Crystals that contain gallium and their mean nearest-neighbour distance and density

The mean nearest-neighbour distance and density of 9 crystals that contain gallium were computed with LDA in SIESTA. The table collects the results. Mean atomic masses are taken from the formulas, not from the calculations.

```
crystal,mean nearest-neighbour distance (Å),mean atomic mass (u),density (g/cm³)
AlGaIn2Sb2As2 (Cm),2.55,89.96,5.3
GaTlSeS (P-6m2),2.51,96.28,6.4
GaInAs2 (P-4m2),2.51,83.60,5.5
GaInAsP (Pm),2.43,72.61,5.1
Ga2InAsP2 (Imm2),2.39,65.19,4.9
AlGa3AsP3 (R3m),2.36,50.50,4.1
Na3Ga2Tl3N6 (P-6),2.05,64.69,7.1
GaInO3 (R-3),1.98,46.51,7.0
GaAl3N4 (Cm),1.88,25.84,4.1
```

Where the mean atomic mass is higher, the mean nearest-neighbour distance is usually larger too. GaTlSeS and AlGaIn2Sb2As2 go against this tendency. The mean atomic mass of GaTlSeS is higher (96.28 u against 89.96 u), yet its mean nearest-neighbour distance is smaller (2.51 Å against 2.55 Å). At 2.55 Å, the mean nearest-neighbour distance of AlGaIn2Sb2As2 is the largest in the set. The mean nearest-neighbour distance of GaAl3N4 is the smallest, at 1.88 Å.